**Calculated distance to the site's neighbours and density of states near the Fermi level of point defects in crystals that contain sulfur**

The table below lists the distance to the site's neighbours and density of states near the Fermi level of 10 point defects in crystals that contain sulfur, all calculated with r2SCAN+rVV10 in VASP.

```json
[
  {"crystal": "TiMo3S8", "crystal structure": "P-6m2", "defect": "16.7% Nb", "mean distance to neighbours (Å)": 2.450, "DOS within 0.4 eV of the Fermi level (states/eV per atom)": 0.221},
  {"crystal": "HfMoTe2S2", "crystal structure": "P-6m2", "defect": "12.5% Bi", "mean distance to neighbours (Å)": 3.258, "DOS within 0.4 eV of the Fermi level (states/eV per atom)": 0.442},
  {"crystal": "NbWS4", "crystal structure": "P-6m2", "defect": "25% P", "mean distance to neighbours (Å)": 2.296, "DOS within 0.4 eV of the Fermi level (states/eV per atom)": 0.138},
  {"crystal": "HfNbS4", "crystal structure": "P-3m1", "defect": "25% Bi", "mean distance to neighbours (Å)": 3.030, "DOS within 0.4 eV of the Fermi level (states/eV per atom)": 0.393},
  {"crystal": "ZrPdWS6", "crystal structure": "Cm", "defect": "Bi-doped, cell of 27 atoms", "mean distance to neighbours (Å)": 2.988, "DOS within 0.4 eV of the Fermi level (states/eV per atom)": 0.216},
  {"crystal": "TaS2", "crystal structure": "R-3m", "defect": "I-doped, cell of 24 atoms", "mean distance to neighbours (Å)": 2.896, "DOS within 0.4 eV of the Fermi level (states/eV per atom)": 0.479},
  {"crystal": "TaWSe3S", "crystal structure": "P3m1", "defect": "25% Nb", "mean distance to neighbours (Å)": 2.534, "DOS within 0.4 eV of the Fermi level (states/eV per atom)": 0.435},
  {"crystal": "NbS2", "crystal structure": "P6_3/mmc", "defect": "25% P", "mean distance to neighbours (Å)": 2.359, "DOS within 0.4 eV of the Fermi level (states/eV per atom)": 0.492},
  {"crystal": "Pt2Se3S", "crystal structure": "P3m1", "defect": "16.7% Br", "mean distance to neighbours (Å)": 2.723, "DOS within 0.4 eV of the Fermi level (states/eV per atom)": 0.334},
  {"crystal": "ZrMoS4", "crystal structure": "P-6m2", "defect": "As-doped, cell of 24 atoms", "mean distance to neighbours (Å)": 2.730, "DOS within 0.4 eV of the Fermi level (states/eV per atom)": 0.224}
]
```

There is no obvious tendency connecting distance to the site's neighbours and density of states near the Fermi level in this table, so one cannot be used to guess the other. The density of states near the Fermi level ranges from 0.138 states/eV per atom for NbWS4 with 25% P up to 0.492 states/eV per atom for NbS2 with 25% P.